The table below lists the calculated densities of 16 crystals of space group C2/m that contain nitrogen, obtained with PBEsol in SIESTA 5.4.2. Note on the columns: the mean atomic mass is derived from the formula, not from the calculations.

| crystal | density (g/cm³) | mean atomic mass (u) |
|---|---|---|
| Hf3CN2 | 13.6 | 95.9 |
| ZrHf5C2N4 | 12.5 | 88.6 |
| Hf2TiN3 | 11.4 | 74.5 |
| Hf2SiN3 | 11.4 | 71.2 |
| HfNbN2 | 11.2 | 74.9 |
| Hf3N4 | 10.9 | 84.5 |
| TaNb2CN2 | 10.4 | 67.8 |
| TaNO | 8.7 | 70.3 |
| HfTi2CN2 | 8.4 | 52.4 |
| TaAlN2O | 7.1 | 50.4 |
| LaYN2 | 6.5 | 64.0 |
| Sc3Ga2N5 | 5.4 | 34.4 |
| Sc4AlInN6 | 5.1 | 33.8 |
| NbNO | 5.0 | 41.0 |
| ZrSi4GeN8 | 4.8 | 27.7 |
| LiN3 | 1.9 | 12.2 |

- Looking down the table, the crystals with a higher density mostly show a higher mean atomic mass as well.
- Not every crystal follows this pattern. Compare Hf2SiN3 and Hf3N4, whose density values are 11.4 g/cm³ and 10.9 g/cm³, respectively. Although the density of Hf2SiN3 is higher, its mean atomic mass (71.2 u) is lower than that of Hf3N4 (84.5 u).
- Comparing Hf3N4 with Hf2SiN3, the first has the heavier atoms and yet the lower density. This is entirely down to the larger volume per atom, 12.923 Å³ against 10.412 Å³, since density is mean atomic mass over volume per atom.
- Splitting the table helps here: the 7 crystals that contain hafnium average 11.3 g/cm³ in density, the remaining ones 6.1 g/cm³.